The table lists the substitution energy and distance to the site's neighbours of 9 tin-doped crystals, calculated with PET-OMat-S in UPET.

| crystal | crystal structure | defect | substitution energy (eV) | mean distance to neighbours (Å) |
|---|---|---|---|---|
| GdPtBi | half-Heusler | Sn-doped, cell of 24 atoms | −0.2 | 2.8558 |
| Bi2Sb2Te5Se | – | Sn-doped, sheet, cell of 20 atoms | −0.1 | 3.1067 |
| GaIn2BiP2 | P3m1 | Sn-doped, cell of 24 atoms | 0.1 | 2.6902 |
| CaMn2Sb2 | P-3m1 | Sn-doped, cell of 30 atoms | 0.6 | 2.7269 |
| GaInSbAs | R3m | Sn-doped, cell of 28 atoms | 0.6 | 2.7464 |
| In2SbAs | R3m | Sn-doped, cell of 28 atoms | 0.7 | 2.8045 |
| AlGa2Sb2As | Imm2 | Sn-doped, cell of 30 atoms | 0.8 | 2.7865 |
| GaIn3P4 | Amm2 | Sn-doped, −0.75% biaxial strain in the (001) plane, cell of 32 atoms | 0.9 | 2.5633 |
| AlFeCo2 | Heusler | Sn-doped, cell of 32 atoms | 1.5 | 2.5470 |

Crystals with a higher substitution energy tend to have a smaller distance to the site's neighbours. Sn-doped In2SbAs departs from this trend. Its substitution energy is higher than that of Sn-doped GaIn2BiP2 (0.7 eV against 0.1 eV), yet its distance to the site's neighbours is larger (2.8045 Å against 2.6902 Å). The defects carry no charge, and their energies assume exchange of atoms with the pure elements.